## Work function, mean nearest-neighbour distance and density of states near the Fermi level in a set of films that contain cobalt

The following table contains calculated values: the work function, mean nearest-neighbour distance and density of states near the Fermi level of 11 films that contain cobalt, obtained with LDA in SIESTA.

```json
[
  {"crystal": "CoSb2(001)", "crystal structure": "P2_1/c", "film": "5.8 Å", "work function (eV)": 4.43, "mean nearest-neighbour distance (Å)": 2.43, "DOS within 0.2 eV of the Fermi level (states/eV per atom)": 0.7},
  {"crystal": "Fe2Co3W(010)", "crystal structure": "–", "film": "12 Å, W at the surface", "work function (eV)": 4.87, "mean nearest-neighbour distance (Å)": 2.39, "DOS within 0.2 eV of the Fermi level (states/eV per atom)": 1.3},
  {"crystal": "AlCo(110)", "crystal structure": "CsCl type", "film": "9.9 Å", "work function (eV)": 4.91, "mean nearest-neighbour distance (Å)": 2.39, "DOS within 0.2 eV of the Fermi level (states/eV per atom)": 0.6},
  {"crystal": "CoNi(11-20)", "crystal structure": "WC type", "film": "6.1 Å", "work function (eV)": 4.53, "mean nearest-neighbour distance (Å)": 2.34, "DOS within 0.2 eV of the Fermi level (states/eV per atom)": 1.4},
  {"crystal": "Ga6Co4Cu5(110)", "crystal structure": "–", "film": "10 Å, Co at the surface", "work function (eV)": 4.67, "mean nearest-neighbour distance (Å)": 2.32, "DOS within 0.2 eV of the Fermi level (states/eV per atom)": 0.9},
  {"crystal": "Co3TeSe3(001)", "crystal structure": "–", "film": "11 Å, Te at the surface", "work function (eV)": 4.76, "mean nearest-neighbour distance (Å)": 2.31, "DOS within 0.2 eV of the Fermi level (states/eV per atom)": 0.9},
  {"crystal": "Co3Se4(001)", "crystal structure": "–", "film": "11 Å, Se at the surface", "work function (eV)": 5.21, "mean nearest-neighbour distance (Å)": 2.28, "DOS within 0.2 eV of the Fermi level (states/eV per atom)": 1.0},
  {"crystal": "CoNi3Si4(001)", "crystal structure": "–", "film": "11 Å, Co at the surface", "work function (eV)": 4.53, "mean nearest-neighbour distance (Å)": 2.24, "DOS within 0.2 eV of the Fermi level (states/eV per atom)": 0.3},
  {"crystal": "Co2PtRe3B3(100)", "crystal structure": "–", "film": "8 Å, Pt at the surface", "work function (eV)": 5.56, "mean nearest-neighbour distance (Å)": 2.14, "DOS within 0.2 eV of the Fermi level (states/eV per atom)": 0.7},
  {"crystal": "Co2PdRe3B3(100)", "crystal structure": "–", "film": "8 Å, Pd at the surface", "work function (eV)": 5.39, "mean nearest-neighbour distance (Å)": 2.13, "DOS within 0.2 eV of the Fermi level (states/eV per atom)": 0.7},
  {"crystal": "CoReB(100)", "crystal structure": "–", "film": "8 Å, Co at the surface", "work function (eV)": 5.38, "mean nearest-neighbour distance (Å)": 2.12, "DOS within 0.2 eV of the Fermi level (states/eV per atom)": 0.8}
]
```

Co2PtRe3B3(100) shows the largest work function in the table (5.56 eV), while the smallest belongs to CoSb2(001) (4.43 eV). A tendency can be seen in the table: a larger work function mostly comes with a smaller mean nearest-neighbour distance. Compare AlCo(110) with CoNi3Si4(001). The work function is larger for AlCo(110) (4.91 eV, against 4.53 eV), while the mean nearest-neighbour distance of AlCo(110) is larger (2.39 Å, against 2.24 Å).